# Volume per atom, minimum optical phonon frequency and maximum zone-centre phonon frequency without LO shift across a set of crystals that contain lithium

In this section we turn to 9 crystals that contain lithium, whose volume per atom, minimum optical phonon frequency and maximum zone-centre phonon frequency without LO shift were calculated with MACE-MPA-0 using MACE 0.3.16 and are set out in the table below.

| crystal | volume per atom (Å³) | min. optical phonon at Γ (cm⁻¹) | max. phonon at Γ, no LO shift (cm⁻¹) |
|---|---|---|---|
| BaSrLi8B4O12 (Cmmm) | 11.5 | 71.9 | 1262.6 |
| LiGaO2 (P6_3/mmc) | 11.3 | -196.0 | 863.9 |
| CsLi2CuO2 (I4/mmm) | 14.5 | 23.9 | 605.1 |
| LiAl2Ni (Heusler) | 12.6 | 205.9 | 480.6 |
| Li2AlPd (F-43m) | 14.1 | 194.0 | 406.3 |
| Li2InCu (F-43m) | 16.0 | 122.8 | 372.9 |
| LiGa2Cd (P2/m) | 18.5 | 39.3 | 296.0 |
| LiTlCl3 (Fm-3m) | 33.9 | -173.6 | 229.5 |
| Li3TlTe3 (Pm-3m) | 31.9 | 17.2 | 158.3 |

A tendency can be seen between the two properties, in that a larger volume per atom usually comes with a lower maximum zone-centre phonon frequency without LO shift. Compare BaSrLi8B4O12 and LiGaO2. Although the volume per atom of BaSrLi8B4O12 is larger (11.5 Å³ against 11.3 Å³), its maximum zone-centre phonon frequency without LO shift (1262.6 cm⁻¹) is higher than the 863.9 cm⁻¹ of LiGaO2.

Where a phonon frequency in the table carries a negative sign, it denotes an imaginary mode, and such a mode shows that the crystal is not stable in the given structure.